## Entropy at 298 K, lattice parameter c and lattice parameter b for a set of crystals of space group Cmc2_1 that contain oxygen

Here we consider 6 crystals of space group Cmc2_1 that contain oxygen and report their entropy at 298 K, lattice parameter c and lattice parameter b, which were calculated at the PET-OMAD-S level with UPET.

| crystal | entropy at 298 K (J/(K·mol of atoms)) | c (Å) | b (Å) |
|---|---|---|---|
| Cu2SiO3 | 22.5 | 5.02 | 5.2218 |
| Al2O3 | 14.3 | 4.94 | 5.5527 |
| Li2SiO3 | 13.4 | 4.67 | 5.3750 |
| Si2As2O | 24.6 | 6.02 | 6.2803 |
| Si2N2O | 11.0 | 4.87 | 5.5226 |
| Si2P2O | 19.2 | 5.83 | 6.2300 |

Crystals with a higher entropy at 298 K tend to have a larger lattice parameter c as well. An example of an exception is provided by Cu2SiO3 and Si2P2O. The entropy at 298 K is higher for Cu2SiO3 (22.5 J/(K·mol of atoms)) than for Si2P2O (19.2 J/(K·mol of atoms)), but the lattice parameter c is smaller for Cu2SiO3, at 5.02 Å against 5.83 Å. A consistent rise in entropy at 298 K appears down the group in the series Si2N2O 11.0 J/(K·mol of atoms), Si2P2O 19.2 J/(K·mol of atoms), Si2As2O 24.6 J/(K·mol of atoms).